Bulk modulus and shear modulus of crystals of space group R-3m that contain mercury

Table 1 lists the bulk modulus and shear modulus of 8 crystals of space group R-3m that contain mercury, calculated at the PBEsol level with VASP 6.6.1.

| crystal | bulk modulus (GPa) | shear modulus (GPa) |
|---|---|---|
| YHg | 61.7 | 23.6 |
| CdHgO2 | 89.7 | 12.5 |
| HgCN2 | 89.1 | 11.7 |
| HgPbO2 | 61.1 | 10.8 |
| Cs2HgS2O6 | 36.0 | 9.0 |
| K4HgP2 | 18.0 | 9.0 |
| K4HgAs2 | 16.2 | 8.0 |
| BaHgS2 | 27.3 | 3.2 |

With few exceptions, the shear modulus is higher where the bulk modulus is higher. One departure from this trend involves CdHgO2 and YHg: although the bulk modulus of CdHgO2 is higher (89.7 GPa versus 61.7 GPa), its shear modulus, 12.5 GPa, is lower than that of YHg, 23.6 GPa. CdHgO2 shows the highest bulk modulus in the set, 89.7 GPa, and K4HgAs2 the lowest, 16.2 GPa. Although their bulk moduli are almost equal, 61.7 GPa for YHg and 61.1 GPa for HgPbO2, the shear moduli differ markedly: 23.6 GPa against 10.8 GPa.